The table lists maximum shift of a host atom, outward shift of the neighbours and density of states near the Fermi level for 14 point defects in crystals that contain silicon. All values were calculated with PBEsol in GPAW 26.7.0.

```
crystal     crystal structure                                                       defect  max. shift of a host atom (Å)  mean outward shift of neighbours (Å)  DOS within 0.4 eV of the Fermi level (states/eV per atom)
TiSi                     Cmmm                          Si-on-Ti antisite, cell of 32 atoms                            0.2                                 -0.03                                                       0.60
TiTaSiGe                 Pmm2                   Si vacancy (8-fold site), cell of 31 atoms                            0.2                                 -0.06                                                       0.58
TiSiGe                   F222         Ti vacancy (next to 4 Ge and 6 Si), cell of 35 atoms                            0.1                                 -0.03                                                       0.43
ZrTi3Si8                 C222            Si-on-Ti antisite (site 1 of 2), cell of 24 atoms                            0.2                                  0.08                                                       0.39
WSi2                   I4/mmm                                 Si vacancy, cell of 26 atoms                            0.1                                 -0.01                                                       0.33
HfSi2                    Cmcm  Hf-on-Si antisite (next to 6 Hf and 2 Si), cell of 30 atoms                            0.2                                  0.04                                                       0.27
SiGeSn                   P3m1                  Si vacancy (next to 4 Sn), cell of 23 atoms                            0.5                                 -0.23                                                       0.21
WSiGe                    I4mm                          Si-on-Ge antisite, cell of 27 atoms                            0.0                                 -0.02                                                       0.19
Si4GeSnC4                P3m1                   Si vacancy (site 3 of 4), cell of 29 atoms                            0.5                                  0.38                                                       0.19
Si3GeC2                  Pmm2                   Si vacancy (site 2 of 4), cell of 23 atoms                            0.4                                  0.30                                                       0.19
Si4Ge2SnC3               P3m1            Ge-on-Si antisite (site 1 of 4), cell of 30 atoms                            0.1                                  0.05                                                       0.17
Si2GeC                   P3m1                   Si vacancy (site 2 of 4), cell of 31 atoms                            0.5                                  0.06                                                       0.17
Si3GeSn2                 P3m1                          Sn-on-Ge antisite, cell of 24 atoms                            0.2                                  0.12                                                       0.11
Si7C                    P-43m                           Si-on-C antisite, cell of 32 atoms                            0.4                                  0.36                                                       0.07
```

The Si-on-Ti antisite in TiSi has the highest density of states near the Fermi level in the table, 0.60 states/eV per atom. The Si-on-C antisite in Si7C has the lowest density of states near the Fermi level, 0.07 states/eV per atom. In general, the higher the density of states near the Fermi level, the smaller the outward shift of the neighbours. Compare the Si-on-Ti antisite in ZrTi3Si8 and the Si-on-Ge antisite in WSiGe. The density of states near the Fermi level is higher for the Si-on-Ti antisite in ZrTi3Si8 (0.39 states/eV per atom) than for the Si-on-Ge antisite in WSiGe (0.19 states/eV per atom). The outward shift of the neighbours is larger for the Si-on-Ti antisite in ZrTi3Si8 (0.08 Å) than for the Si-on-Ge antisite in WSiGe (-0.02 Å). Of these crystals, 4 contain titanium. Their mean density of states near the Fermi level is 0.50 states/eV per atom, against 0.19 states/eV per atom for the others.